# Net spin moments per atom across crystals of space group Amm2 that contain cobalt, computed values

For 9 crystals of space group Amm2 that contain cobalt we computed the net spin moments per atom with PBE in GPAW, and the results are collected in the table. Before these calculations, the structures had already been relaxed with PBEsol. The mean atomic mass in the table is not a result of the calculations but follows directly from the formula.

| crystal | mean atomic mass (u) | net moment per atom (μB) |
|---|---|---|
| Fe6CoPd | 62.6 | 2.213 |
| TiNbAl3Co | 46.8 | 0.142 |
| Fe6CoNi | 56.6 | 2.169 |
| Fe6CoPt | 73.6 | 2.238 |
| Co3Ir3W2 | 140.1 | 0.176 |
| In2Co3Ni | 77.5 | 0.670 |
| TiTaAl3Co | 61.4 | 0.130 |
| TiAl3CoW | 61.9 | 0.072 |
| Fe3Co5 | 57.8 | 1.893 |

The net spin moment per atom spans the range from 0.072 μB for TiAl3CoW to 2.238 μB for Fe6CoPt. We looked for a trend between the mean atomic mass and the net spin moment per atom here and found none worth stating.

In Fe6CoNi 2.169 μB, Fe6CoPd 2.213 μB, Fe6CoPt 2.238 μB a single element steps down its group while the rest stays the same. The net spin moment per atom rises steadily along this series. The mean atomic mass of Fe6CoPd (62.6 u) is very close to that of TiAl3CoW (61.9 u), while the net spin moment per atom is clearly different: 2.213 μB for Fe6CoPd and 0.072 μB for TiAl3CoW. Averaged over the 4 crystals that contain iron, the net spin moment per atom is 2.128 μB. For the remaining crystals the average is 0.238 μB. Bear in mind that these calculations say nothing about whether every crystal here can be made, and some are known only on paper.